This memo collects calculated shear modulus, density, elastic constant C11 and bulk modulus for 7 crystals of space group Pm-3m. The calculations were run with rev-vdW-DF2 in CP2K 2026.2.

| crystal | shear modulus (GPa) | density (g/cm³) | C11 (GPa) | bulk modulus (GPa) |
|---|---|---|---|---|
| Sc3InC | 85 | 4.680 | 221.2 | 102 |
| Sc3GaC | 87 | 4.067 | 238.0 | 104 |
| Ta3InC | 3 | 13.688 | 203.8 | 203 |
| La4Se3S | 32 | 6.185 | 192.8 | 76 |
| Ti3InC | 90 | 5.918 | 297.7 | 152 |
| Sc3GaGe | 36 | 3.687 | 168.1 | 58 |
| Sc3GaSi | 39 | 3.200 | 171.4 | 60 |

The density and the bulk modulus mostly move in the same direction. A crystal with a higher density usually also has a higher bulk modulus. One exception: La4Se3S has a higher density than Sc3GaC (6.185 g/cm³ against 4.067 g/cm³), while the bulk modulus of La4Se3S is lower (76 GPa against 104 GPa). Moving one element down its group does not change the density in one direction here: Sc3GaC 4.067 g/cm³, Sc3GaSi 3.200 g/cm³, Sc3GaGe 3.687 g/cm³.